For 11 crystals that contain gallium, the density and mean nearest-neighbour distance were calculated with PET-OMAD-S in UPET and collected in the table below. The mean atomic mass listed for each crystal followed from its formula and was not computed.

```
crystal,structure,density (g/cm³),mean nearest-neighbour distance (Å),mean atomic mass (u)
GaCu7,P2/m,9.1,2.519,64.32
GaIn3N4,Cm,6.8,2.052,58.78
AlGa6InN8,Cm,5.9,1.944,42.01
Ga2InBiP2,P3m1,5.7,2.431,87.53
Ga3In2As5,Imm2,5.4,2.490,81.34
AlGaCu2Se4,P222_1,5.2,2.394,67.46
Al2Ga3InSb6,P31m,5.2,2.664,92.38
Ga2InSbP2,P3m1,5.0,2.463,73.00
Al2GaSb2N,Imm2,4.9,2.177,63.54
AlGaInAs3,P1,4.9,2.482,72.72
Ga2InP3,P6_3mc,4.4,2.389,57.86
```

The table showed a tendency for crystals of higher mean atomic mass to have a larger mean nearest-neighbour distance. Compared with GaCu7, Ga2InBiP2 had a higher mean atomic mass, 87.53 u against 64.32 u, but a smaller mean nearest-neighbour distance, 2.431 Å against 2.519 Å, contrary to the tendency.